**Computed values for sheets that contain selenium: layer spacing, mean nearest-neighbour distance and interlayer binding energy**

I calculated the layer spacing, mean nearest-neighbour distance and interlayer binding energy of 6 sheets that contain selenium with rev-vdW-DF2, using CP2K, and put the results in the table below.

| crystal | form | layer spacing (Å) | mean nearest-neighbour distance (Å) | binding energy of the two layers (J/m²) |
|---|---|---|---|---|
| GaInTeSe | parallel, Se over a hollow | 8.3591 | 2.66 | 0.25 |
| TiSeS | parallel, S over Se | 6.4601 | 2.47 | 0.26 |
| TaSeS | parallel, Se over Ta | 6.2833 | 2.52 | 0.41 |
| InSe | turned 180°, Se over In | 8.5462 | 2.69 | 0.26 |
| GeSb2Se4 | parallel, Se over a deeper Se | 13.2177 | 2.81 | 0.37 |
| NbSe2 | parallel, Se over Se | 6.9354 | 2.62 | 0.27 |

As a rough trend, the entries with a larger mean nearest-neighbour distance also have a larger layer spacing. It doesn't hold for every pair. For TaSeS I get a mean nearest-neighbour distance of 2.52 Å and a layer spacing of 6.2833 Å, for TiSeS a mean nearest-neighbour distance of 2.47 Å and a layer spacing of 6.4601 Å, so TaSeS has the larger mean nearest-neighbour distance but its layer spacing is smaller. Of all the entries, GeSb2Se4 comes out with the largest layer spacing (13.2177 Å), while the smallest layer spacing belongs to TaSeS (6.2833 Å).